The table below lists the shear modulus, minimum optical phonon frequency and maximum zone-centre phonon frequency without LO shift of 8 crystals of three elements, calculated with PET-MAD-S 1.6 in UPET 0.3.1.

<table>
<tr><th>crystal</th><th>structure</th><th>shear modulus (GPa)</th><th>min. optical phonon at Γ (cm⁻¹)</th><th>max. phonon at Γ, no LO shift (cm⁻¹)</th></tr>
<tr><td>Ta5AlC6</td><td>Pmmm</td><td>173.3</td><td>88.28</td><td>694.93</td></tr>
<tr><td>Zr2MoN3</td><td>P-3m1</td><td>87.2</td><td>126.08</td><td>559.99</td></tr>
<tr><td>Li3SI</td><td>R3</td><td>13.9</td><td>58.36</td><td>460.64</td></tr>
<tr><td>TiWGe2</td><td>Pmm2</td><td>62.1</td><td>124.91</td><td>326.07</td></tr>
<tr><td>ZnCd4S5</td><td>Imm2</td><td>18.2</td><td>40.18</td><td>311.35</td></tr>
<tr><td>InCu6Bi</td><td>Pmm2</td><td>31.6</td><td>64.66</td><td>207.57</td></tr>
<tr><td>AlAg6Bi</td><td>Pmm2</td><td>17.6</td><td>43.52</td><td>201.17</td></tr>
<tr><td>KSnBi</td><td>P6_3mc</td><td>12.7</td><td>29.14</td><td>141.91</td></tr>
</table>

Among these crystals, KSnBi has the lowest maximum zone-centre phonon frequency without LO shift (141.91 cm⁻¹) and Ta5AlC6 the highest (694.93 cm⁻¹). As a rule, the higher the shear modulus, the higher the maximum zone-centre phonon frequency without LO shift, though not without exceptions. Li3SI and InCu6Bi break the rule: InCu6Bi has a higher shear modulus (31.6 GPa against 13.9 GPa) and still a lower maximum zone-centre phonon frequency without LO shift (207.57 cm⁻¹ against 460.64 cm⁻¹). Mean maximum zone-centre phonon frequency without LO shift: 183.55 cm⁻¹ for the 3 crystals that contain bismuth, 470.60 cm⁻¹ for all others.